Here we turn to 6 crystals that contain germanium. Their density and mean nearest-neighbour distance, as listed in the table, come from calculations with PBE performed in the unnamed plane-wave code. Strictly speaking, the mean atomic mass is not an outcome of the calculations but a consequence of the composition given by the formula.

| crystal | structure | mean atomic mass (u) | density (g/cm³) | mean nearest-neighbour distance (Å) |
|---|---|---|---|---|
| Zr2Mo2Si3Ge | Pm | 66.4 | 6.5 | 2.596 |
| Mg2SiGeSn2O10 | Cm | 34.2 | 4.8 | 1.912 |
| Ni4Pt2Si5Ge | Pm | 69.8 | 8.9 | 2.368 |
| ZnGeAsP | P-4 | 61.0 | 4.6 | 2.410 |
| Ni3PtSi2Ge2 | Pm | 71.6 | 8.6 | 2.346 |
| CrWSi2Ge2 | Amm2 | 72.9 | 8.7 | 2.590 |

Of the crystals listed, Ni4Pt2Si5Ge has the highest density, at 8.9 g/cm³, and ZnGeAsP the lowest, at 4.6 g/cm³. Crystals with a higher mean atomic mass tend to have a higher density as well.

Counter to this trend, the mean atomic mass of ZnGeAsP (61.0 u) is higher than that of Mg2SiGeSn2O10 (34.2 u), and yet the density of ZnGeAsP (4.6 g/cm³) is lower than that of Mg2SiGeSn2O10 (4.8 g/cm³). Heavier atoms would by themselves make ZnGeAsP denser than Mg2SiGeSn2O10. The volume per atom, however, is 21.9 Å³ for ZnGeAsP and only 11.9 Å³ for Mg2SiGeSn2O10, and because density is mass over volume per atom, the larger volume gives ZnGeAsP the lower density.